Listed below are 14 point defects in crystals that contain lithium. For each, the maximum atomic spin moment and maximum gap near the Fermi level were obtained by calculation with LDA in SIESTA 5.4.2. All calculations use structures relaxed beforehand with PBE.

| crystal | crystal structure | defect | max. spin moment of an atom (μB) | max. gap near the Fermi level (eV) |
|---|---|---|---|---|
| Li2Be2GeS | P4mm | Be-on-Ge antisite, cell of 24 atoms | 0.000 | 0.36 |
| Li6ZnO4 | P4_2/nmc | H interstitial, cell of 45 atoms | 0.221 | 2.94 |
| LiTa2AgO6 | R3 | Ta vacancy (site 2 of 2), cell of 39 atoms | 0.281 | 2.04 |
| LiSiNO | Pca2_1 | N vacancy, cell of 31 atoms | 0.283 | 2.15 |
| Li16Nb2N8O | R-3 | N interstitial, cell of 28 atoms | 0.382 | 1.24 |
| LiF | I4/mmm | Hg-doped, +0.5% biaxial strain in the (001) plane, cell of 32 atoms | 0.421 | 3.99 |
| Li2CN2 | I4/mmm | Si-doped, cell of 45 atoms | 0.485 | 1.82 |
| Li3N | P6/mmm | C-doped, +1% biaxial strain in the (0001) plane, cell of 32 atoms | 0.572 | 0.59 |
| Li6MoGeO8 | P2 | Mo-on-Li antisite (site 5 of 6), cell of 32 atoms | 0.634 | 0.65 |
| LiC | Immm | Li-on-C antisite, cell of 32 atoms | 0.759 | 1.42 |
| Li2TaNbO6 | R3 | Nb vacancy, cell of 39 atoms | 0.945 | 2.97 |
| Li3PO4 | Pmn2_1 | P vacancy, cell of 31 atoms | 1.281 | 3.49 |
| CsLiSO4 | P6_3 | S vacancy, cell of 27 atoms | 1.450 | 2.29 |
| Li2ZnSnSe4 | I-4 | Fe-doped, cell of 32 atoms | 3.269 | 0.67 |

The largest maximum atomic spin moment in the table belongs to Fe-doped Li2ZnSnSe4, with 3.269 μB, and the smallest to the Be-on-Ge antisite in Li2Be2GeS, with 0.000 μB. No systematic dependence of the maximum gap near the Fermi level on the maximum atomic spin moment can be discerned among the crystals listed.